Electron affinity and band gap across sheets that contain tin

Each row is one of 7 sheets that contain tin, with its electron affinity and band gap as calculated with SCAN in VASP 6.6.1. Just so it's clear where the structures come from, they had been relaxed with rev-vdW-DF2 beforehand, not with the method used for these values.

```
crystal            form  electron affinity (eV)  band gap (eV)
SnPbO2         2 layers                     2.8           1.62
SnO            3 layers                     3.2           2.10
SnBiSbTe4      2 layers                     4.4           0.47
SnSe           2 layers                     3.5           0.96
SnPS3      single layer                     4.1           1.94
SnSb2Te4       2 layers                     4.4           0.37
Sn2AsBr        2 layers                     4.8           0.49
```

If we look down the band gap column, SnO has the largest band gap, 2.10 eV, while SnSb2Te4 has the smallest band gap, 0.37 eV. There's a trend here: go to a larger band gap and the electron affinity tends to be smaller. One exception is Sn2AsBr against SnSb2Te4: Sn2AsBr has the larger band gap (0.49 eV against 0.37 eV), yet its electron affinity is larger, 4.8 eV against 4.4 eV.